## Point defects in crystals that contain germanium: change in volume per atom and density of states near the Fermi level

For 9 point defects in crystals that contain germanium we calculated the change in volume per atom and density of states near the Fermi level with PBEsol in GPAW. The values are set out in the following table.

```
crystal,crystal structure,defect,change in volume (%),DOS within 0.4 eV of the Fermi level (states/eV per atom)
Ge5C3,Pmm2,8.33% P,4.1,0.13
Ge3C,P-4m2,"P-doped, cell of 32 atoms",3.6,0.15
Si2GeSn,R3m,"25% Sb, −2.4% biaxial strain in the (0001) plane",1.2,0.19
Si2GeSnC2,Cm,12.5% B,0.9,0.14
Ge,diamond,6.25% Al,0.5,0.16
Si7Ge,R3,"Al-doped, cell of 32 atoms",0.2,0.15
SiGe3Sn2,P3m1,25% In,-0.4,0.18
VGe3,Pm-3n,16.7% Si,-2.8,0.64
GeSn,zinc blende,25% Al,-4.4,0.30
```

On the whole, crystals with a higher density of states near the Fermi level have a smaller change in volume per atom. Compare Si2GeSn with 25% Sb with Al-doped Si7Ge: density of states near the Fermi level 0.19 states/eV per atom against 0.15 states/eV per atom, change in volume per atom 1.2 % against 0.2 %. Here the higher density of states near the Fermi level comes with a larger change in volume per atom, contrary to the tendency. Splitting the table, the 3 crystals that contain carbon give a mean change in volume per atom of 2.9 % and the others -1.0 %.